## Defect formation energy and gap between filled and empty levels, computed for point defects in crystals that contain indium

The table below lists defect formation energy and gap between filled and empty levels for 11 point defects in crystals that contain indium, all calculated with PBE+D3(BJ) in GPAW 26.7.0.

\begin{tabular}{lrrrr}
\hline
crystal & crystal structure & defect & defect formation energy (eV) & gap between filled and empty levels (eV) \\
\hline
Ga3InSe2S2 & P3m1 & In vacancy, cell of 31 atoms & 2.5 & 0.00 \\
In4TeSeS2 & P3m1 & Te vacancy, −1.5\% biaxial strain in the (0001) plane, cell of 31 atoms & 1.1 & 0.52 \\
GaIn5Te2Se4 & P3m1 & Ga-on-Te antisite (site 2 of 2), cell of 36 atoms & 1.9 & 0.00 \\
GaIn3Se2S2 & P3m1 & S vacancy (next to 3 In), cell of 31 atoms & 2.5 & 0.53 \\
Ga3InSe3S & P3m1 & S vacancy, +2\% biaxial strain in the (0001) plane, cell of 31 atoms & 3.4 & 0.21 \\
Ga3InTe2Se2 & P3m1 & In-on-Te antisite (next to 3 Ga), cell of 32 atoms & 1.9 & 0.00 \\
GaInSeS & P3m1 & In vacancy (next to 1 Ga and 3 S), cell of 31 atoms & 3.3 & 0.00 \\
Ga3InTe2S2 & P3m1 & S-on-Te antisite (site 1 of 2), cell of 32 atoms & -0.9 & 0.10 \\
In4Se3S & P3m1 & S-on-Se antisite (site 2 of 3), cell of 32 atoms & -0.2 & 0.44 \\
GaIn3Se4 & P3m1 & F interstitial, cell of 33 atoms & -2.5 & 0.00 \\
In2SeS & P-3m1 & S-on-Se antisite, −1.5\% biaxial strain in the (0001) plane, cell of 32 atoms & -0.3 & 0.82 \\
\hline
\end{tabular}

A mean gap between filled and empty levels of 0.11 eV holds for the 8 crystals that contain gallium. For the remaining crystals it is 0.59 eV. In this set, the gap between filled and empty levels does not follow the defect formation energy in any recognizable way.

The defects are neutral, and their energies are for atoms exchanged with the pure elements.